Crystals that contain oxygen: band gaps

For 8 crystals that contain oxygen, the table gives the band gaps as calculated with B3LYP using Quantum ESPRESSO. Structural relaxation preceded these calculations and used r2SCAN. No calculation is needed for the mean atomic mass, which the formula fixes.

| crystal | structure | mean atomic mass (u) | band gap (eV) |
|---|---|---|---|
| SrCaTi2O6 | Fm-3m | 31.94 | 3.70 |
| MgO | rock salt | 20.15 | 7.04 |
| LaScAl2O6 | P4/mmm | 33.38 | 3.74 |
| TiO2 | Pbca | 26.62 | 4.13 |
| VCdO3 | Cmmm | 42.27 | 2.00 |
| TaVO5 | Pmc2_1 | 44.56 | 3.21 |
| V2O5 | Pmmn | 25.98 | 3.52 |
| TiSi2O6 | C2 | 22.23 | 6.39 |

The band gap mostly falls as the mean atomic mass rises across the table. Compared with V2O5, LaScAl2O6 has the higher mean atomic mass (33.38 u against 25.98 u) and still the larger band gap (3.74 eV against 3.52 eV). MgO has the largest band gap in the table (7.04 eV). The smallest belongs to VCdO3 (2.00 eV). The 3 crystals that contain vanadium have a mean band gap of 2.91 eV. The others average 5.00 eV.